Crystals that contain germanium: band gap and effective electron mass

Listed here are 15 crystals that contain germanium together with their band gap and effective electron mass. The calculations used r2SCAN as implemented in VASP 6.6.1. Before these calculations, all structures had been relaxed with r2SCAN+rVV10.

| crystal | structure | band gap (eV) | electron mass (mₑ) |
|---|---|---|---|
| Ge3PbTe4 | Pm | 0.30 | 0.17 |
| GeSnSb4Te8 | C2/m | 0.34 | 0.10 |
| GeBi3SbSe7 | P3m1 | 0.53 | 0.18 |
| In2Ge2S5 | P-3m1 | 0.55 | 0.31 |
| Ge2Bi2Se5 | P-3m1 | 0.63 | 0.17 |
| GeBiSb3S7 | P3m1 | 0.68 | 0.24 |
| Sc4GeTe7 | P-3m1 | 0.69 | 0.67 |
| CdGePb2O4 | I4mm | 0.69 | 1.66 |
| Ge2Sn2Se3S | Pm | 0.73 | 0.38 |
| Lu2Ge2O5 | P-3m1 | 0.77 | 0.38 |
| Ge4TeSeS2 | Pm | 0.78 | 0.42 |
| ScGeBiTe4 | R3m | 0.90 | 0.36 |
| Mg2ZnGe3O6 | Pm | 1.39 | 0.54 |
| GeSnS3 | P2_1/c | 1.67 | 1.07 |
| GeH4 | P2_12_12_1 | 6.45 | 0.50 |

Of all entries, GeH4 has the largest band gap (6.45 eV) and Ge3PbTe4 the smallest (0.30 eV). Crystals with a larger effective electron mass mostly have a larger band gap as well.

The trend does not hold for Sc4GeTe7 and ScGeBiTe4. Although the effective electron mass of Sc4GeTe7 is larger (0.67 mₑ versus 0.36 mₑ), its band gap is smaller (0.69 eV versus 0.90 eV). Likewise, CdGePb2O4 has a larger effective electron mass than GeH4, 1.66 mₑ compared with 0.50 mₑ, while its band gap is smaller, with 0.69 eV for CdGePb2O4 and 6.45 eV for GeH4.